This table gives the lattice parameter c, product of resistivity and mean free path and lattice parameter b of 9 crystals of space group Pmmm that contain platinum as calculated with PBE in VASP.

```
crystal	c (Å)	resistivity × mean free path (×10⁻¹⁶ Ω m²)	b (Å)
NiPtW2	5.395	9.57	4.0093
MnNiPdPt	3.888	8.68	3.8557
CoCuPt2	5.490	7.65	3.6413
FeCoPt2	5.438	7.63	3.7391
MnFeNiPt	3.792	6.99	3.7785
MnCoNiPt	3.720	6.94	3.6975
Co2NiPt	5.153	6.88	3.6428
CoNiPt2	5.409	6.44	3.6784
Ni3Pt	5.182	5.38	3.5742
```

The product of resistivity and mean free path and the lattice parameter b move mostly in the same direction: a larger product of resistivity and mean free path usually goes with a larger lattice parameter b. Compare CoCuPt2 with MnCoNiPt: although CoCuPt2 has the larger product of resistivity and mean free path, 7.65 ×10⁻¹⁶ Ω m² as opposed to 6.94 ×10⁻¹⁶ Ω m², its lattice parameter b (3.6413 Å) is smaller than that of MnCoNiPt (3.6975 Å). The largest product of resistivity and mean free path in this set belongs to NiPtW2 (9.57 ×10⁻¹⁶ Ω m²) and the smallest to Ni3Pt (5.38 ×10⁻¹⁶ Ω m²).